The following table gives the density of states near the Fermi level and Fermi velocity of 6 crystals with the rock-salt structure, as calculated in VASP with PBE+SOC. Before these calculations, the structures were relaxed with PBEsol. The mean atomic mass column follows from the chemical formula and does not depend on the calculations.

| crystal | DOS within 0.2 eV of the Fermi level (states/eV per atom) | mean Fermi velocity (×10⁵ m/s) | mean atomic mass (u) |
|---|---|---|---|
| SnC | 0.41 | 6.54 | 65.4 |
| TiN | 0.41 | 7.24 | 30.9 |
| NbN | 0.44 | 8.85 | 53.5 |
| TaN | 0.37 | 10.01 | 97.5 |
| ZrN | 0.33 | 10.20 | 52.6 |
| HfN | 0.30 | 10.75 | 96.2 |

The density of states near the Fermi level and the Fermi velocity mostly move in opposite directions. A crystal with a higher density of states near the Fermi level usually has a lower Fermi velocity. Compare NbN and SnC: the density of states near the Fermi level is higher for NbN (0.44 states/eV per atom as opposed to 0.41 states/eV per atom), yet the Fermi velocity of NbN is higher, at 8.85 ×10⁵ m/s against 6.54 ×10⁵ m/s. The series TiN 7.24 ×10⁵ m/s, ZrN 10.20 ×10⁵ m/s, HfN 10.75 ×10⁵ m/s differs only in one element, taken further down the same group each time. Along it, the Fermi velocity increases steadily.